**The mean nearest-neighbour distance and formation energy of crystals of space group Pmn2_1 compared**

In the table that follows, each of 15 crystals of space group Pmn2_1 is listed with its mean nearest-neighbour distance and formation energy, as calculated in VASP 6.6.1 with PBEsol.

```
crystal     mean nearest-neighbour distance (Å)  formation energy (eV/atom)
CuAg2Pb                                   2.799                       0.143
Cr2SbAs                                   2.516                       0.024
GaFe2Sb                                   2.465                      -0.008
GaAu2Sb                                   2.676                      -0.102
Ag2PdSn                                   2.829                      -0.216
NiCuSi2                                   2.309                      -0.240
NiIrGe2                                   2.404                      -0.386
NiPdGe                                    2.437                      -0.405
CoSbS                                     2.313                      -0.462
ZrIr2MoSi2                                2.487                      -0.880
MgCd2S3                                   2.483                      -0.883
ScMnNi2P2                                 2.334                      -0.907
HfTaN                                     2.168                      -1.234
TaSO                                      2.103                      -1.678
TiWO5                                     1.814                      -2.520
```

The mean nearest-neighbour distance is largest for Ag2PdSn, at 2.829 Å, and smallest for TiWO5, at 1.814 Å. Broadly speaking, the crystals with a higher formation energy are also those with a larger mean nearest-neighbour distance, though the link is a tendency rather than a rule. One exception is NiCuSi2 compared with MgCd2S3. Its formation energy of -0.240 eV/atom exceeds the -0.883 eV/atom of MgCd2S3, while its mean nearest-neighbour distance of 2.309 Å is smaller than the 2.483 Å of MgCd2S3. We find another departure from the pattern in Cr2SbAs and Ag2PdSn. With 0.024 eV/atom, the formation energy of Cr2SbAs is higher than the -0.216 eV/atom of Ag2PdSn, and yet the mean nearest-neighbour distance of Cr2SbAs, 2.516 Å, is smaller than that of Ag2PdSn, 2.829 Å.